**Lattice parameter c and mean nearest-neighbour distance of crystals of space group P2_1 that contain oxygen**

The values in this table are lattice parameter c and mean nearest-neighbour distance for 15 crystals of space group P2_1 that contain oxygen, calculated in the unnamed code at the r2SCAN level.

```
crystal	c (Å)	mean nearest-neighbour distance (Å)
TiSiN2O	5.6520	1.709
ZrHfO4	5.3116	2.081
TiP2O7	7.0040	1.563
SiGeN2O	5.3735	1.691
CsPH2O4	7.9171	1.459
VP2O7	6.8837	1.559
HfSiN2O	5.9342	1.738
YTaO4	5.3683	2.034
Zr2TeSO2	5.9397	2.304
YNbO4	5.3794	2.013
NbAlO4	5.1301	1.900
HfSiO4	7.8339	1.720
ZrSiN2O	5.9861	1.744
HfSi2GeO8	7.4795	1.671
Mg2AlInP2O10	7.1959	1.660
```

The lattice parameter c is largest for CsPH2O4, with 7.9171 Å, and smallest for NbAlO4, with 5.1301 Å. If you compare lattice parameters c and mean nearest-neighbour distances, the crystals with the larger lattice parameters c mostly have the smaller mean nearest-neighbour distances. An example that does not fit is Zr2TeSO2 against SiGeN2O: 5.9397 Å against 5.3735 Å in lattice parameter c, but 2.304 Å against 1.691 Å in mean nearest-neighbour distance, so the mean nearest-neighbour distance of Zr2TeSO2 is larger. Another exception shows up when HfSiO4 is compared with VP2O7. The lattice parameter c of HfSiO4 is larger, 7.8339 Å against 6.8837 Å, yet its mean nearest-neighbour distance is larger: 1.720 Å for HfSiO4 and 1.559 Å for VP2O7. Splitting the table helps here: the 4 crystals that contain phosphorus average 7.2502 Å in lattice parameter c, the others 5.9444 Å. SiGeN2O and YTaO4 almost match in lattice parameter c (5.3735 Å, 5.3683 Å), and still the mean nearest-neighbour distance separates them clearly (1.691 Å, 2.034 Å). Going down the group in the series TiSiN2O 5.6520 Å, ZrSiN2O 5.9861 Å, HfSiN2O 5.9342 Å, the lattice parameter c does not change in one direction throughout.